## Computed change in volume per atom and distance to the site's neighbours for palladium-doped crystals

Using SevenNet at the SevenNet-l3i5 level, the change in volume per atom and distance to the site's neighbours were worked out for 13 palladium-doped crystals, as the table shows.

| crystal | crystal structure | defect | change in volume (%) | mean distance to neighbours (Å) |
|---|---|---|---|---|
| Au5Sn | R32 | Pd-doped, cell of 24 atoms | -2.408 | 2.95 |
| Au | fcc | Pd-doped, cell of 27 atoms | -0.640 | 2.93 |
| Pt2Rh | CdI2 type | Pd-doped, +1.5% biaxial strain in the (0001) plane, cell of 27 atoms | -0.003 | 2.80 |
| CdCu2SnTe4 | I-42m | Pd-doped, cell of 32 atoms | 0.077 | 2.64 |
| ZrTiO4 | I-4m2 | Pd-doped, cell of 30 atoms | 0.899 | 2.05 |
| AlNi | R-3m | Pd-doped, +1.6% biaxial strain in the (0001) plane, cell of 32 atoms | 0.917 | 2.69 |
| ZnO | wurtzite | Pd-doped, cell of 36 atoms | 1.155 | 2.22 |
| CaCuP | P6_3/mmc | Pd-doped, cell of 24 atoms | 1.208 | 2.40 |
| Ni2Ge | P6_3/mmc | Pd-doped, cell of 36 atoms | 1.406 | 2.63 |
| Ni | fcc | Pd-doped, cell of 27 atoms | 1.886 | 2.54 |
| TiCo2 | cubic Laves | Pd-doped, cell of 24 atoms | 2.309 | 2.43 |
| LaAlO3 | R-3c | Pd-doped, cell of 40 atoms | 2.661 | 2.06 |
| FeNiB2 | Amm2 | Pd-doped, cell of 24 atoms | 3.297 | 2.28 |

Broadly, the crystals with the larger changes in volume per atom were those with the smaller distances to the site's neighbours. The tendency did not hold for Pd-doped Ni and Pd-doped ZrTiO4. Although Pd-doped Ni had the larger change in volume per atom, 1.886 % against 0.899 %, its distance to the site's neighbours was larger (2.54 Å against 2.05 Å). No crystal in the table exceeded the change in volume per atom of Pd-doped FeNiB2, which came to 3.297 %, and none fell below the -2.408 % of Pd-doped Au5Sn.